Crystals of space group P-3m1: volume per atom, net spin moment per atom and band gap on the k-point mesh

Using PBE+U in VASP, we calculated the volume per atom, net spin moment per atom and band gap on the k-point mesh of 10 crystals of space group P-3m1, and the results are listed below. Gaps under 0.1 eV are given as zero.

| crystal | volume per atom (Å³) | net moment per atom (μB) | gap on the k-point mesh (eV) |
|---|---|---|---|
| CsNiW2O8 | 20.4 | 0.083 | 0.00 |
| CrTlMo2O8 | 18.1 | 0.250 | 3.23 |
| Eu2Cu5Si8 | 17.1 | 0.948 | 0.00 |
| FeHg2F6 | 16.6 | 0.512 | 0.00 |
| K3V2NiO8 | 15.6 | 0.214 | 0.00 |
| TiMn2Ag6F18 | 15.3 | 0.222 | 0.72 |
| Ba3Nb2MnO9 | 14.5 | 0.333 | 1.71 |
| Ba3Sr2Cr5O14 | 14.4 | 0.000 | 0.00 |
| Gd2Fe5Si8 | 14.3 | 0.952 | 0.00 |
| Na2CrO2F | 11.2 | 0.500 | 3.12 |

In this table, net spin moment per atom and volume per atom show no clear relation to each other. A mean net spin moment per atom of 0.230 μB applies to the 6 crystals that contain oxygen, against 0.658 μB for all other entries.